The table lists the Fermi velocity and volume per atom of 15 crystals of four elements, calculated with PBEsol in VASP.

```
crystal,structure,mean Fermi velocity (×10⁵ m/s),volume per atom (Å³)
HfWCN,R3m,6.7,10.9
CoNiSiGe,P4mm,3.4,11.8
MnInFeCo,F-43m,1.7,13.0
TaAlSiC,R3m,6.4,13.0
NbAlSiC,R3m,5.9,13.1
TaMoSiC,R3m,3.9,13.3
NbMoSiC,R3m,3.6,13.4
ZnNiAuRh,F-43m,1.8,13.5
MnCrSeS,P3m1,2.5,15.9
ZrTiTaV,Pmm2,3.0,17.2
CaHfZnIr,F-43m,5.5,18.3
LuYCuOs,F-43m,5.8,18.7
GaInSbN,Pmm2,7.5,20.8
LaCdCuAu,F-43m,4.5,21.0
SrHfBiSb,R3m,6.1,29.8
```

The volume per atom and the Fermi velocity of these crystals do not appear to be related in any systematic way. The Fermi velocity ranges from 1.7 ×10⁵ m/s for MnInFeCo to 7.5 ×10⁵ m/s for GaInSbN. Separating the table into the 3 crystals that contain hafnium and the rest gives mean values of Fermi velocity of 6.1 ×10⁵ m/s and 4.2 ×10⁵ m/s, respectively.